Computed distance to the site's neighbours and substitution energy for antimony-doped crystals

We calculated the distance to the site's neighbours and substitution energy of 15 antimony-doped crystals using MACE-MPA-0 as implemented in MACE, and the results are collected in the following table.

```
crystal     crystal structure                             defect  mean distance to neighbours (Å)  substitution energy (eV)
Pb6Te2Se3S               P3m1         Sb-doped, cell of 36 atoms                            2.978                      0.95
Pb5Se4S                  R-3m         Sb-doped, cell of 30 atoms                            2.951                      0.94
HfTe2                       –  Sb-doped, sheet, cell of 36 atoms                            2.875                      1.59
ZrHfTaSe6                   –  Sb-doped, sheet, cell of 27 atoms                            2.829                      1.75
MgCdTe2                  P3m1         Sb-doped, cell of 36 atoms                            2.776                      1.40
Si2Ge3Sn                   Cm         Sb-doped, cell of 36 atoms                            2.630                      0.40
SiGe              zinc blende         Sb-doped, cell of 54 atoms                            2.621                      0.27
Si3Ge5                   P3m1         Sb-doped, cell of 32 atoms                            2.608                      0.51
Al2SeS                      –  Sb-doped, sheet, cell of 36 atoms                            2.589                      2.35
Al4C3                    R-3m         Sb-doped, cell of 63 atoms                            2.505                      4.85
KMgF3        cubic perovskite         Sb-doped, cell of 40 atoms                            2.206                      6.42
Ca4GeN4                P2_1/c         Sb-doped, cell of 36 atoms                            2.026                      1.61
TiO2                     Pbca         Sb-doped, cell of 48 atoms                            2.012                      5.43
Mg2SiGeN4                P2_1         Sb-doped, cell of 32 atoms                            2.011                      4.36
Si3SnO8                  C2/m         Sb-doped, cell of 36 atoms                            1.992                      4.99
```

The distance to the site's neighbours ranges from 1.992 Å for Sb-doped Si3SnO8 to 2.978 Å for Sb-doped Pb6Te2Se3S. The substitution energy tends to decrease as the distance to the site's neighbours increases, so that crystals whose distance to the site's neighbours is larger mostly show a lower substitution energy. Not all pairs follow the trend. For Sb-doped Pb6Te2Se3S, the distance to the site's neighbours is larger than for Sb-doped SiGe (2.978 Å against 2.621 Å), while the substitution energy of Sb-doped Pb6Te2Se3S (0.95 eV) is higher than that of Sb-doped SiGe (0.27 eV). The distance to the site's neighbours of Sb-doped Ca4GeN4 (2.026 Å) is close to that of Sb-doped Si3SnO8 (1.992 Å), yet the two differ markedly in substitution energy, with 1.61 eV against 4.99 eV. A mean distance to the site's neighbours of 2.876 Å is found for the 3 crystals that contain tellurium, against 2.415 Å for the remaining crystals.

The defects are neutral. Their energies refer to the exchange of atoms with the pure elements.